The table below lists the volume per atom and formation energy of 9 crystals of three elements, calculated with HSE06 in the unnamed plane-wave code. The column for mean atomic mass requires no calculation of the kind described above. It is determined by the formula.

| crystal | volume per atom (Å³) | mean atomic mass (u) | formation energy (eV/atom) |
|---|---|---|---|
| V3GeS8 (Immm) | 18.3 | 40 | −0.6939 |
| SrPtAs (P6_3/mmc) | 23.7 | 119 | −1.1415 |
| BaTiS4 (C2/c) | 27.9 | 52 | −1.4784 |
| MnCuO2 (I4_122) | 11.7 | 38 | −1.1307 |
| GdScO3 (Pnma) | 12.5 | 50 | −3.6555 |
| CaHfN2 (I4_1/amd) | 12.9 | 62 | −1.5251 |
| NbAl5Ni4 (P4/mmm) | 12.7 | 46 | −0.6681 |
| TiAu4Pt4 (Cm) | 16.1 | 180 | −0.3447 |
| MgCN2 (P6_3/mmc) | 10.9 | 16 | −0.6416 |

On the whole, the volume per atom is larger where the mean atomic mass is higher, though the tendency is not strict. Comparing TiAu4Pt4 with BaTiS4 gives a counterexample. The mean atomic mass is higher for TiAu4Pt4 (180 u against 52 u), while the volume per atom is smaller (16.1 Å³ against 27.9 Å³). Of the crystals in the table, BaTiS4 has the largest volume per atom (27.9 Å³) and MgCN2 the smallest (10.9 Å³).